**Crystals of space group P4/mmm: transverse speed of sound, Poisson's ratio, volume per atom and elastic constant C12**

The transverse speed of sound, Poisson's ratio, volume per atom and elastic constant C12 were calculated for 15 crystals of space group P4/mmm. The method is PET-MAD-S 1.6. The program is UPET.

```json
[
  {"crystal": "Rb2AgSbI6", "transverse speed of sound (km/s)": 1.3, "Poisson's ratio": 0.325, "volume per atom (Å³)": 43.52, "C12 (GPa)": 11},
  {"crystal": "Rb4HCl3", "transverse speed of sound (km/s)": 1.9, "Poisson's ratio": 0.249, "volume per atom (Å³)": 34.75, "C12 (GPa)": 15},
  {"crystal": "BaMg2Pb", "transverse speed of sound (km/s)": 1.6, "Poisson's ratio": 0.285, "volume per atom (Å³)": 31.98, "C12 (GPa)": 20},
  {"crystal": "LiSb", "transverse speed of sound (km/s)": 1.7, "Poisson's ratio": 0.341, "volume per atom (Å³)": 21.61, "C12 (GPa)": 26},
  {"crystal": "NaLiCl2", "transverse speed of sound (km/s)": 3.0, "Poisson's ratio": 0.247, "volume per atom (Å³)": 19.63, "C12 (GPa)": 22},
  {"crystal": "NbMo5", "transverse speed of sound (km/s)": 3.0, "Poisson's ratio": 0.274, "volume per atom (Å³)": 16.11, "C12 (GPa)": 101},
  {"crystal": "Ta2Al5Cu", "transverse speed of sound (km/s)": 3.8, "Poisson's ratio": 0.185, "volume per atom (Å³)": 15.25, "C12 (GPa)": 104},
  {"crystal": "InH2F", "transverse speed of sound (km/s)": 2.7, "Poisson's ratio": 0.314, "volume per atom (Å³)": 15.03, "C12 (GPa)": 21},
  {"crystal": "NbPtRu2", "transverse speed of sound (km/s)": 3.3, "Poisson's ratio": 0.255, "volume per atom (Å³)": 14.77, "C12 (GPa)": 172},
  {"crystal": "CsRbMg2F6", "transverse speed of sound (km/s)": 3.2, "Poisson's ratio": 0.248, "volume per atom (Å³)": 14.08, "C12 (GPa)": 52},
  {"crystal": "CrWO6", "transverse speed of sound (km/s)": 4.8, "Poisson's ratio": 0.265, "volume per atom (Å³)": 12.73, "C12 (GPa)": 60},
  {"crystal": "Sr2VGaO6", "transverse speed of sound (km/s)": 4.4, "Poisson's ratio": 0.239, "volume per atom (Å³)": 11.49, "C12 (GPa)": 113},
  {"crystal": "HfNbCN", "transverse speed of sound (km/s)": 3.7, "Poisson's ratio": 0.252, "volume per atom (Å³)": 11.48, "C12 (GPa)": 216},
  {"crystal": "Sc2GaN3", "transverse speed of sound (km/s)": 5.4, "Poisson's ratio": 0.202, "volume per atom (Å³)": 10.77, "C12 (GPa)": 60},
  {"crystal": "TiVC2", "transverse speed of sound (km/s)": 5.6, "Poisson's ratio": 0.198, "volume per atom (Å³)": 9.59, "C12 (GPa)": 150}
]
```

Crystals with a higher transverse speed of sound mostly have a lower Poisson's ratio. CrWO6 is an exception. Its transverse speed of sound is higher than that of NaLiCl2 (4.8 km/s against 3.0 km/s). But its Poisson's ratio is higher: 0.265 against 0.247. NbMo5 and Rb4HCl3 are another exception. NbMo5 has the higher transverse speed of sound (3.0 km/s against 1.9 km/s), but its Poisson's ratio is higher: 0.274 against 0.249.